Elastic constant C13, Poisson's ratio, transverse speed of sound and elastic constant C12 of crystals that contain gallium

Each row of the table belongs to one of 13 crystals that contain gallium and shows its elastic constant C13, Poisson's ratio, transverse speed of sound and elastic constant C12, as MACE 0.3.16 calculates them with MACE-MPA-0.

\begin{tabular}{lrrrrr}
\hline
crystal & structure & C13 (GPa) & Poisson's ratio & transverse speed of sound (km/s) & C12 (GPa) \\
\hline
NaGaSe2 & I-42d & 24.62 & 0.3657 & 1.47 & 22 \\
GaIn3Sb2As2 & P3m1 & 25.43 & 0.3070 & 1.93 & 36 \\
LiGaNiCl6 & P-31c & 29.04 & 0.2974 & 2.50 & 31 \\
NaGdGa6 & P4/mmm & 31.17 & 0.2664 & 2.00 & 32 \\
AlGaIn2Sb4 & P-4m2 & 37.21 & 0.3028 & 2.00 & 19 \\
Ga2In3AsP4 & R3m & 38.61 & 0.3016 & 2.58 & 45 \\
Ga6Sb2P3N & P3m1 & 42.72 & 0.3581 & 2.01 & 56 \\
GaCu2BS4 & I-42m & 72.61 & 0.3265 & 2.89 & 76 \\
Sc3ZnGaCdO8 & R3m & 95.38 & 0.3322 & 3.41 & 114 \\
ScAlGa2N4 & R3m & 96.08 & 0.2727 & 4.54 & 139 \\
Zn3Ga2O6 & R3m & 97.05 & 0.3600 & 2.88 & 141 \\
Sc2Ga3In3O12 & R3 & 98.13 & 0.3175 & 3.35 & 141 \\
GaInN2 & P-4m2 & 98.79 & 0.2923 & 3.02 & 40 \\
\hline
\end{tabular}

Of all entries, NaGaSe2 has the highest Poisson's ratio, at 0.3657, and NaGdGa6 the lowest Poisson's ratio, at 0.2664. The data give no clear link between the Poisson's ratio and the elastic constant C12. A similar elastic constant C12, 139 GPa for ScAlGa2N4 and 141 GPa for Zn3Ga2O6, does not bring a similar Poisson's ratio. The values are 0.2727 and 0.3600.